# Computed bulk modulus, estimated Vickers hardness and minimum optical phonon frequency for crystals that contain indium

We report here the bulk modulus, estimated Vickers hardness and minimum optical phonon frequency of 8 crystals that contain indium, as calculated at the r2SCAN level in the unnamed code.

| crystal | structure | bulk modulus (GPa) | estimated Vickers hardness (GPa) | min. optical phonon at Γ (cm⁻¹) |
|---|---|---|---|---|
| GaInAs2 | R3m | 62.5 | 5.35 | 52 |
| Al3GaIn2As6 | P3m1 | 67.9 | 5.69 | 35 |
| Ga3InSb4 | Amm2 | 49.4 | 4.46 | 37 |
| AlIn3Sb3P | R3m | 51.6 | 4.06 | 45 |
| AlGaIn4N6 | P3m1 | 155.3 | 10.01 | 52 |
| AlGa2In3Sb6 | C222 | 48.5 | 4.11 | 47 |
| In2AsP | Pm | 62.8 | 4.75 | 43 |
| GaInAs2 | P-4m2 | 64.0 | 5.46 | 64 |

The estimated Vickers hardness gives no useful indication of the minimum optical phonon frequency for the crystals listed here. GaInAs2 (P-4m2) shows the highest minimum optical phonon frequency (64 cm⁻¹) and Al3GaIn2As6 the lowest (35 cm⁻¹).